I computed elastic constant C33 and elastic constant C44 for 11 crystals of three elements with rigid-ion Morse, using LAMMPS 22 Jul 2025. The results are in the table.

```
crystal  structure  C33 (GPa)  C44 (GPa)
MgZnO2       I-42d        152      63.28
CoSnO3         R32        277      74.53
ZnSiO3         R3c        309      50.44
Ba2TiO4     I4/mmm        182      30.86
TiSiO4       P-3m1        198      28.34
Ba2SrO3      P-3m1         91      49.23
MgZnO2       P-4m2        153      62.61
MgZn4O5      I-4m2        164      66.08
CaZn5O6         R3        149      41.35
MgZn5O6         R3        166      42.51
Sr4ZrO6       R-3c        171      42.37
```

The elastic constant C33 and the elastic constant C44 show no clear connection here.